**Computed effective electron mass and band gap across crystals of space group Amm2**

For 9 crystals of space group Amm2, the effective electron mass and band gap were calculated with PBE using CP2K 2026.2, and the results are given below. Before these calculations, all structures had been relaxed with PBEsol.

```
crystal    electron mass (mₑ)  band gap (eV)
KTi2BiO6                 1.38           2.45
Zr3HfS8                  0.27           0.84
BaPb3HF7                 0.93           3.52
KHf2BiO6                 1.09           3.60
KZr2BiO6                 1.00           3.51
Al4SbAs2P                0.29           0.66
YGa3N4                   0.15           1.02
Y3BiS2O4                 1.05           2.36
GePN3                    0.44           0.76
```

Where the band gap is larger, the effective electron mass is usually larger too. Against this tendency, BaPb3HF7 combines a larger band gap than KTi2BiO6 (3.52 eV against 2.45 eV) with an effective electron mass that is smaller (0.93 mₑ against 1.38 mₑ). Of all entries, KTi2BiO6 has the largest effective electron mass, 1.38 mₑ, and YGa3N4 the smallest, 0.15 mₑ. The 4 crystals that contain bismuth have a mean effective electron mass of 1.13 mₑ, the others a mean of 0.42 mₑ.

Compared with measurement, PBE usually gives smaller band gaps.